Crystals that contain scandium compared by effective hole mass and band gap

Listed below are 8 crystals that contain scandium together with their effective hole mass and band gap, as calculated in VASP at the SCAN level. Before these calculations, the structures were relaxed using PBE, which is not the method used for the values here. A word of caution: calculations like these cannot establish that every crystal listed can be made, and some exist only on paper.

<table>
<tr><th>crystal</th><th>structure</th><th>hole mass (mₑ)</th><th>band gap (eV)</th></tr>
<tr><td>Sc2GaInO6</td><td>Cm</td><td>3.2</td><td>3.34</td></tr>
<tr><td>ScInO3</td><td>R3c</td><td>1.9</td><td>3.16</td></tr>
<tr><td>ScAl2GaIn2N6</td><td>Cm</td><td>1.0</td><td>1.77</td></tr>
<tr><td>ScAlGa2In2N6</td><td>Cm</td><td>0.7</td><td>1.50</td></tr>
<tr><td>Y2Sc3GaN6</td><td>Cm</td><td>0.5</td><td>0.87</td></tr>
<tr><td>Y2Sc3AlN6</td><td>Cm</td><td>0.5</td><td>0.70</td></tr>
<tr><td>Y3Sc3GaN7</td><td>R3m</td><td>0.5</td><td>0.68</td></tr>
<tr><td>Sc2AlIn2N5</td><td>I4mm</td><td>0.6</td><td>0.59</td></tr>
</table>

If we separate out the 5 crystals that contain indium, their mean effective hole mass comes to 1.5 mₑ, compared with 0.5 mₑ for the rest. The effective hole mass and the band gap tend to rise together: a larger effective hole mass mostly goes with a larger band gap. The trend does not hold for Sc2AlIn2N5 and Y2Sc3GaN6. Although the effective hole mass of Sc2AlIn2N5 is larger (0.6 mₑ against 0.5 mₑ), its band gap of 0.59 eV is smaller than the 0.87 eV of Y2Sc3GaN6.